Computed lattice parameter b, density and volume per atom for crystals of space group P2/m that contain selenium

For 8 crystals of space group P2/m that contain selenium, the lattice parameter b, density and volume per atom were calculated in VASP with PBE, and the table collects the results.

| crystal | b (Å) | density (g/cm³) | volume per atom (Å³) |
|---|---|---|---|
| Pb2TeSe | 4.52 | 7.885 | 32.70 |
| Sn6Se5S | 4.26 | 5.761 | 27.36 |
| TaSbSe5 | 4.18 | 4.288 | 38.59 |
| GaInSe2 | 4.08 | 5.931 | 23.97 |
| ZrHfNb2Se8 | 3.95 | 6.848 | 21.97 |
| Li2ScTaSe4 | 3.68 | 5.917 | 19.49 |
| RuMoTe2Se2 | 3.66 | 7.703 | 21.92 |
| NbMoTe2Se2 | 3.46 | 6.367 | 26.17 |

For lattice parameter b, the extremes were Pb2TeSe at 4.52 Å and NbMoTe2Se2 at 3.46 Å. Crystals with a larger lattice parameter b mostly had a larger volume per atom as well. This did not hold for ZrHfNb2Se8 and NbMoTe2Se2. ZrHfNb2Se8 had a larger lattice parameter b (3.95 Å, against 3.46 Å for NbMoTe2Se2), and yet its volume per atom was smaller: 21.97 Å³ against 26.17 Å³.